### The volume per atom and lattice parameter b of crystals of space group P2_1/m that contain tellurium

Calculations with PBE+D3(BJ) in VASP 6.6.1 supplied the volume per atom and lattice parameter b for the 13 crystals of space group P2_1/m that contain tellurium listed here. The mean atomic mass in the table is not a result of the calculations. It follows directly from the chemical formula.

```
crystal    mean atomic mass (u)  volume per atom (Å³)  b (Å)
BiSbTe2Se                132.98                 30.76   4.24
SbAsTe2Se                106.17                 27.66   4.06
ScSbTe2Se                100.18                 28.76   4.03
ZrSnTeSe3                 95.74                 26.64   3.80
Sn2TeS3                   76.87                 24.96   3.78
Hf2TeSe3                 120.25                 25.49   3.76
ZrTiTeSe3                 83.93                 23.61   3.64
ZrWTe4                   130.91                 26.58   3.62
TiMoTe4                  109.04                 25.08   3.54
NbWTe4                   131.19                 24.73   3.49
MoTe2                    117.05                 24.24   3.47
NbFeTe3                  106.31                 23.82   3.43
Mo2TeS3                   69.28                 19.16   3.23
```

Among these crystals, BiSbTe2Se has the largest volume per atom, at 30.76 Å³, and Mo2TeS3 the smallest, at 19.16 Å³. As a rule, though not without exceptions, the volume per atom rises with the lattice parameter b. The tendency does not hold everywhere. For Sn2TeS3, the lattice parameter b is 3.78 Å, above the 3.62 Å of ZrWTe4, but the volume per atom of Sn2TeS3, 24.96 Å³, is smaller than that of ZrWTe4, 26.58 Å³. Separating out the 3 crystals that contain antimony gives an average volume per atom of 29.06 Å³ for this group and 24.43 Å³ for all others.